We calculate band gaps for 11 crystals of space group P4/nmm that contain antimony with LDA, running GPAW 26.7.0, and list the results below. Before these calculations, another method, PBEsol, relaxes the crystal structures. The mean atomic mass is not a calculated result. It follows directly from the formula.

\begin{tabular}{lrr}
\hline
crystal & band gap (eV) & mean atomic mass (u) \\
\hline
CsKAgSbCl6 & 1.07 & 61 \\
NaMgSb & 1.00 & 56 \\
NaCaSb & 0.91 & 62 \\
RbMnSb & 0.53 & 87 \\
KMnSb & 0.50 & 72 \\
CsMnSb & 0.48 & 103 \\
LaAgSb2 & 0.00 & 123 \\
CsFeSb & 0.00 & 104 \\
NaZnSb & 0.00 & 70 \\
CeAuSb2 & 0.00 & 145 \\
LaAuSb2 & 0.00 & 145 \\
\hline
\end{tabular}

The band gap goes up and down along the group: KMnSb 0.50 eV, RbMnSb 0.53 eV, CsMnSb 0.48 eV. Only one element differs between neighbours. The table shows the band gap mostly running against the mean atomic mass: higher mean atomic mass, smaller band gap.

Not every pair follows the pattern. For CsMnSb and NaZnSb, the mean atomic masses are 103 u and 70 u, so CsMnSb has the higher mean atomic mass, yet the band gaps are 0.48 eV and 0.00 eV, and the band gap of CsMnSb is the larger one. A close match in mean atomic mass (103 u for CsMnSb, 104 u for CsFeSb) goes with a clear difference in band gap (0.48 eV against 0.00 eV).